## Overview of the lattice parameter c, volume per atom, density of states near the Fermi level and maximum atomic spin moment of crystals of space group Cmmm that contain oxygen

Using VASP 6.6.1 with PBE, I obtained the lattice parameter c, volume per atom, density of states near the Fermi level and maximum atomic spin moment of 10 crystals of space group Cmmm that contain oxygen, listed in the table below.

| crystal | c (Å) | volume per atom (Å³) | DOS within 0.2 eV of the Fermi level (states/eV per atom) | max. spin moment of an atom (μB) |
|---|---|---|---|---|
| CaMn2O3 | 3.279 | 12.449 | 0.406 | 3.270 |
| PtIrO4 | 3.213 | 11.145 | 0.702 | 0.000 |
| PtRuO4 | 3.168 | 10.973 | 0.577 | 0.334 |
| HfVO4 | 3.121 | 11.384 | 0.500 | 1.028 |
| TiTaO4 | 3.022 | 11.460 | 0.525 | 0.505 |
| TiNbO4 | 2.989 | 11.350 | 0.614 | 0.254 |
| VCrS2O2 | 2.985 | 13.196 | 0.428 | 2.529 |
| TiCrO4 | 2.935 | 10.225 | 0.278 | 2.062 |
| TiVO4 | 2.906 | 10.381 | 0.487 | 0.953 |
| VMnO4 | 2.862 | 9.754 | 0.447 | 2.817 |

The density of states near the Fermi level ranges from 0.278 states/eV per atom for TiCrO4 to 0.702 states/eV per atom for PtIrO4. The density of states near the Fermi level and the maximum atomic spin moment mostly move in opposite directions in this table: a higher density of states near the Fermi level usually goes with a smaller maximum atomic spin moment. This does not hold for VMnO4 and TiCrO4. Although the density of states near the Fermi level of VMnO4 is higher (0.447 states/eV per atom compared with 0.278 states/eV per atom), its maximum atomic spin moment of 2.817 μB is larger than the 2.062 μB of TiCrO4. For the series TiVO4 0.487 states/eV per atom, TiNbO4 0.614 states/eV per atom, TiTaO4 0.525 states/eV per atom, in which a single element moves down its group, the density of states near the Fermi level rises at some steps and falls at others.